### Crystals of space group R-3m that contain selenium, with calculated band gap and mean nearest-neighbour distance

VASP was used to calculate the band gap and mean nearest-neighbour distance of 11 crystals of space group R-3m that contain selenium with HSE06+D3, and the results were entered in the table.

| crystal | band gap (eV) | mean nearest-neighbour distance (Å) |
|---|---|---|
| HfSe2 | 1.057 | 2.66 |
| MgSc2Se4 | 2.385 | 2.54 |
| MgAl2Se4 | 2.155 | 2.39 |
| As2Te2Se | 0.798 | 2.78 |
| Bi2Te2Se | 0.644 | 3.04 |
| Sb2TeSe2 | 0.816 | 2.86 |
| Sb2Te2Se | 0.303 | 2.97 |
| P2Te2Se | 0.538 | 2.67 |
| ZrSe2 | 0.945 | 2.68 |
| Bi2Se2S | 0.902 | 2.86 |
| InSe | 1.171 | 2.64 |

Crystals with a larger mean nearest-neighbour distance tended to have a smaller band gap. An exception was Bi2Se2S: its mean nearest-neighbour distance of 2.86 Å was larger than the 2.67 Å of P2Te2Se, yet its band gap, 0.902 eV, was larger than that of P2Te2Se, 0.538 eV. Of the crystals listed, Bi2Te2Se had the largest mean nearest-neighbour distance, 3.04 Å, and MgAl2Se4 had the smallest mean nearest-neighbour distance, 2.39 Å.